Table of Poisson's ratio, estimated Vickers hardness, transverse speed of sound and maximum zone-centre phonon frequency without LO shift for crystals that contain gallium

We calculated the Poisson's ratio, estimated Vickers hardness, transverse speed of sound and maximum zone-centre phonon frequency without LO shift of 18 crystals that contain gallium with PET-OMAD-S. The runs were done in UPET. The table shows the results.

| crystal | structure | Poisson's ratio | estimated Vickers hardness (GPa) | transverse speed of sound (km/s) | max. phonon at Γ, no LO shift (cm⁻¹) |
|---|---|---|---|---|---|
| GaIn2Sb3 | I-4m2 | 0.2855 | 3 | 1.977 | 198.9 |
| Ga3Sb2As | I-4m2 | 0.2611 | 5 | 2.335 | 235.1 |
| Ga2In3Sb4As | R3m | 0.2869 | 3 | 1.990 | 235.3 |
| GaIn5As6 | P31m | 0.2968 | 4 | 2.143 | 236.6 |
| GaAs | Pa-3 | 0.2386 | 6 | 2.571 | 239.8 |
| Ga2In2SbAs3 | Cm | 0.2888 | 4 | 2.167 | 245.4 |
| Ga4Sb3P | P-43m | 0.2667 | 5 | 2.367 | 305.5 |
| Ga2SbP | P-4m2 | 0.2644 | 5 | 2.600 | 319.6 |
| Al3GaSb4 | P-4m2 | 0.2501 | 4 | 2.495 | 336.6 |
| GaAlAs2 | R3m | 0.2631 | 6 | 2.865 | 349.9 |
| AlGaSbP | Pmm2 | 0.2729 | 5 | 2.814 | 394.2 |
| Al2GaSb2P | Cm | 0.2733 | 5 | 2.700 | 399.9 |
| AlGaInP3 | Imm2 | 0.2903 | 5 | 3.073 | 421.6 |
| Ga3InB2As6 | P3m1 | 0.2709 | 6 | 2.717 | 596.0 |
| AlGaIn2N4 | P-42m | 0.2935 | 11 | 3.529 | 641.1 |
| Ga6PN5 | P31m | 0.2583 | 14 | 3.962 | 644.5 |
| GaBSbP | R3m | 0.2429 | 8 | 3.236 | 681.1 |
| Al5GaN6 | Pm | 0.2561 | 17 | 5.464 | 770.7 |

The transverse speed of sound and the maximum zone-centre phonon frequency without LO shift tend to rise together. A higher transverse speed of sound mostly goes with a higher maximum zone-centre phonon frequency without LO shift. Ga3Sb2As is an exception. Its transverse speed of sound is higher than that of GaIn5As6 (2.335 km/s against 2.143 km/s). But its maximum zone-centre phonon frequency without LO shift is lower: 235.1 cm⁻¹ against 236.6 cm⁻¹. GaAs and Ga4Sb3P are another exception. GaAs has the higher transverse speed of sound (2.571 km/s against 2.367 km/s), but its maximum zone-centre phonon frequency without LO shift is lower: 239.8 cm⁻¹ against 305.5 cm⁻¹. Some of these crystals exist only on paper. Calculations of this kind do not show which ones can be made.